This table holds 11 crystals that contain boron. Each row gives the Debye temperature, elastic constant C44 and bulk modulus, calculated with PET-OMat-S in UPET.

| crystal | elastic Debye temperature (K) | C44 (GPa) | bulk modulus (GPa) |
|---|---|---|---|
| Nb2BP (P6_3/mmc) | 618.66 | 185 | 194.08 |
| Ti2CrB2 (P4/mbm) | 835.42 | 183 | 215.29 |
| Ce2Pt3Ru3B4 (P6/mmm) | 365.14 | 108 | 205.84 |
| ReBC (P6_3mc) | 589.07 | 96 | 364.52 |
| YCoAgB2 (I-4m2) | 457.96 | 85 | 150.90 |
| TbCoAgB2 (I-4m2) | 408.64 | 83 | 149.62 |
| AlB3P2N2 (P3m1) | 866.20 | 69 | 171.76 |
| AlB2Sb2P (I-4m2) | 364.67 | 46 | 85.49 |
| LiMg4B3N6 (Im-3m) | 684.51 | 38 | 94.76 |
| BaPt2B2 (I4/mmm) | 292.27 | 31 | 101.38 |
| Zn3Ge3B2C2 (P-6m2) | 372.92 | 30 | 101.30 |

The table shows a trend. The elastic constant C44 is usually higher in crystals whose bulk modulus is higher. An exception is ReBC against Nb2BP: ReBC has the higher bulk modulus of the two (364.52 GPa against 194.08 GPa), yet its elastic constant C44 of 96 GPa is lower than that of Nb2BP (185 GPa).